Here are 15 germanium vacancies in crystals that contain germanium, each with its maximum shift of a host atom and outward shift of the neighbours. The numbers come from calculations with PBEsol, run in the unnamed plane-wave code.

```json
[
  {"crystal": "LaRhGe3", "crystal structure": "Fmm2", "defect": "Ge vacancy (4-fold site), +1.2% biaxial strain in the (110) plane, cell of 24 atoms", "max. shift of a host atom (Å)": 0.089, "mean outward shift of neighbours (Å)": 0.0},
  {"crystal": "GaFe3Ge2", "crystal structure": "P6/mmm", "defect": "Ge vacancy, cell of 35 atoms", "max. shift of a host atom (Å)": 0.139, "mean outward shift of neighbours (Å)": 0.0},
  {"crystal": "Pt2SiGe", "crystal structure": "Pmc2_1", "defect": "Ge vacancy, cell of 31 atoms", "max. shift of a host atom (Å)": 0.187, "mean outward shift of neighbours (Å)": -0.1},
  {"crystal": "FeGe", "crystal structure": "P2_13", "defect": "Ge vacancy, cell of 31 atoms", "max. shift of a host atom (Å)": 0.198, "mean outward shift of neighbours (Å)": 0.0},
  {"crystal": "W5Si6Ge4", "crystal structure": "Cm", "defect": "Ge vacancy (site 1 of 4), cell of 29 atoms", "max. shift of a host atom (Å)": 0.206, "mean outward shift of neighbours (Å)": -0.1},
  {"crystal": "LaTiGe2", "crystal structure": "Cmcm", "defect": "Ge vacancy (5-fold site), cell of 31 atoms", "max. shift of a host atom (Å)": 0.226, "mean outward shift of neighbours (Å)": -0.1},
  {"crystal": "Si3Ge4C", "crystal structure": "R3m", "defect": "Ge vacancy (site 4 of 4), cell of 31 atoms", "max. shift of a host atom (Å)": 0.402, "mean outward shift of neighbours (Å)": -0.4},
  {"crystal": "Ge", "crystal structure": "diamond", "defect": "Ge vacancy, cell of 31 atoms", "max. shift of a host atom (Å)": 0.422, "mean outward shift of neighbours (Å)": -0.4},
  {"crystal": "SiGe13", "crystal structure": "R3m", "defect": "Ge vacancy (site 10 of 13), cell of 41 atoms", "max. shift of a host atom (Å)": 0.485, "mean outward shift of neighbours (Å)": -0.4},
  {"crystal": "Ge3Sn", "crystal structure": "P6_3mc", "defect": "Ge vacancy (next to 1 Ge and 3 Sn), cell of 31 atoms", "max. shift of a host atom (Å)": 0.499, "mean outward shift of neighbours (Å)": -0.5},
  {"crystal": "SiGe7Sn2", "crystal structure": "Cm", "defect": "Ge vacancy (site 7 of 7), cell of 29 atoms", "max. shift of a host atom (Å)": 0.511, "mean outward shift of neighbours (Å)": -0.4},
  {"crystal": "Ti3Co3SiGe2", "crystal structure": "P-6", "defect": "Ge vacancy (next to 6 Co and 3 Ti), cell of 26 atoms", "max. shift of a host atom (Å)": 0.524, "mean outward shift of neighbours (Å)": -0.2},
  {"crystal": "Ge11Pb", "crystal structure": "P3m1", "defect": "Ge vacancy (site 5 of 11), cell of 47 atoms", "max. shift of a host atom (Å)": 0.543, "mean outward shift of neighbours (Å)": -0.3},
  {"crystal": "Si5Ge7", "crystal structure": "C2", "defect": "Ge vacancy (next to 2 Ge and 2 Si), cell of 35 atoms", "max. shift of a host atom (Å)": 0.682, "mean outward shift of neighbours (Å)": -0.4},
  {"crystal": "Si3Ge", "crystal structure": "P3m1", "defect": "Ge vacancy (site 3 of 4), cell of 47 atoms", "max. shift of a host atom (Å)": 1.870, "mean outward shift of neighbours (Å)": -0.6}
]
```

As a rule, the outward shift of the neighbours is smaller where the maximum shift of a host atom is larger. The Ge vacancy in Ti3Co3SiGe2 and the Ge vacancy in Si3Ge4C go against this tendency. The Ge vacancy in Ti3Co3SiGe2 has the larger maximum shift of a host atom, 0.524 Å against 0.402 Å. Yet its outward shift of the neighbours is larger, -0.2 Å against -0.4 Å. A similar case involves the Ge vacancy in Ge11Pb and the Ge vacancy in Ge. Here the Ge vacancy in Ge11Pb has the larger maximum shift of a host atom of the two, 0.543 Å compared with 0.422 Å. But its outward shift of the neighbours, -0.3 Å, is larger than the -0.4 Å found for the Ge vacancy in Ge. Of all the crystals here, the Ge vacancy in Si3Ge has the largest maximum shift of a host atom, at 1.870 Å. The Ge vacancy in LaRhGe3 has the smallest, at 0.089 Å.